# Table of band gap and formation energy for crystals of space group C2/c

The band gap and formation energy shown here for 13 crystals of space group C2/c come from PBE calculations run in ABINIT 10.8.3. The mean atomic mass isn't a calculated result. It follows directly from the formula.

| crystal | mean atomic mass (u) | band gap (eV) | formation energy (eV/atom) |
|---|---|---|---|
| Cs4SnO4 | 79 | 2.328 | −1.43 |
| NaBiO2 | 66 | 1.150 | −1.32 |
| LiBiO3 | 53 | 0.933 | −1.12 |
| Zr2TiSnS8 | 50 | 0.000 | −1.14 |
| LiTaO3 | 47 | 4.276 | −2.67 |
| NaSbO2 | 44 | 1.492 | −1.44 |
| YNbO4 | 41 | 3.693 | −3.15 |
| Si2SnO6 | 30 | 2.958 | −2.31 |
| LiNbO3 | 30 | 3.621 | −2.53 |
| NaInSi2O6 | 29 | 3.507 | −2.35 |
| Li2ZrO3 | 26 | 3.909 | −2.71 |
| Si2GeO6 | 25 | 3.347 | −2.29 |
| NaAlSi2O6 | 20 | 5.267 | −2.72 |

NaAlSi2O6 comes out on top for band gap with 5.267 eV, while Zr2TiSnS8 sits at the bottom with 0.000 eV. The formation energy and the band gap mostly move in opposite directions, so a higher formation energy usually means a smaller band gap. Not every pair fits. The formation energy of LiTaO3 is higher than that of YNbO4 (−2.67 eV/atom against −3.15 eV/atom), and still the band gap of LiTaO3 is larger (4.276 eV against 3.693 eV). On average, the band gap is 3.770 eV for the 4 crystals that contain silicon and 2.378 eV for the rest.